**Table of maximum gap near the Fermi level, outward shift of the neighbours, maximum shift of a host atom and defect formation energy for lead vacancies**

Below are 8 lead vacancies with their maximum gap near the Fermi level, outward shift of the neighbours, maximum shift of a host atom and defect formation energy. The values come from PBE calculations run in the unnamed code.

\begin{tabular}{lrrrrrr}
\hline
crystal & crystal structure & defect & max. gap near the Fermi level (eV) & mean outward shift of neighbours (Å) & max. shift of a host atom (Å) & defect formation energy (eV) \\
\hline
Pb7SeS6 & C2/m & Pb vacancy (site 4 of 4), cell of 27 atoms & 0.77 & 0.2 & 0.2 & 2.3 \\
SnPbTe2 & C2/m & Pb vacancy, cell of 31 atoms & 0.52 & 0.0 & 0.2 & 1.2 \\
Pb4TeSeS2 & R3m & Pb vacancy (next to 6 S), cell of 31 atoms & 0.64 & 0.2 & 0.3 & 2.2 \\
CdPb5Te6 & C2/m & Pb vacancy (site 1 of 3), cell of 23 atoms & 0.60 & 0.0 & 0.2 & 1.9 \\
ScNbPb2O6 & Amm2 & Pb vacancy, cell of 29 atoms & 2.85 & 0.3 & 0.4 & 4.4 \\
CrPb2O5 & C2/m & Pb vacancy (3-fold site), cell of 31 atoms & 1.23 & 0.5 & 0.9 & 3.8 \\
ZrTiPb2O6 & P4mm & Pb vacancy, cell of 29 atoms & 1.78 & 0.0 & 0.6 & 4.0 \\
PbO & – & Pb vacancy, sheet, cell of 35 atoms & 2.36 & 0.3 & 0.4 & 2.0 \\
\hline
\end{tabular}

There is a broad trend in the table. A larger maximum gap near the Fermi level tends to go with a higher defect formation energy, though not in every case. The Pb vacancy in PbO and the Pb vacancy in Pb7SeS6 go against this. Although the Pb vacancy in PbO has the larger maximum gap near the Fermi level of the two (2.36 eV and 0.77 eV), its defect formation energy of 2.0 eV is lower than the 2.3 eV of the Pb vacancy in Pb7SeS6.

The maximum gap near the Fermi level is largest for the Pb vacancy in ScNbPb2O6, at 2.85 eV, and smallest for the Pb vacancy in SnPbTe2, at 0.52 eV. Of the crystals listed, 4 contain oxygen. Their mean maximum gap near the Fermi level is 2.06 eV, while the remaining crystals average 0.63 eV.